## Table of mean nearest-neighbour distance and effective hole mass for crystals that contain carbon

Values of mean nearest-neighbour distance and effective hole mass are given for 7 crystals that contain carbon. All were calculated with PBEsol in GPAW 26.7.0.

\begin{tabular}{lrr}
\hline
crystal & mean nearest-neighbour distance (Å) & hole mass (mₑ) \\
\hline
SiSn3C4 (P-43m) & 2.02 & 0.5 \\
SiGeSnC3 (Cm) & 1.95 & 0.4 \\
Si3SnC4 (Pmm2) & 1.92 & 0.6 \\
TiSi5C6 (P3m1) & 1.90 & 0.8 \\
NaCNO (R3m) & 1.51 & 2.4 \\
CaHgC2O6 (R-3) & 1.50 & 1.8 \\
SiCO4 (P6\_3) & 1.42 & 1.6 \\
\hline
\end{tabular}

A larger mean nearest-neighbour distance mostly goes with a smaller effective hole mass in this set. An exception is NaCNO: its mean nearest-neighbour distance is larger than that of SiCO4 (1.51 Å against 1.42 Å), but its effective hole mass is larger (2.4 mₑ against 1.6 mₑ). SiCO4 has the smallest mean nearest-neighbour distance in the table, at 1.42 Å. The largest mean nearest-neighbour distance, 2.02 Å, is found for SiSn3C4.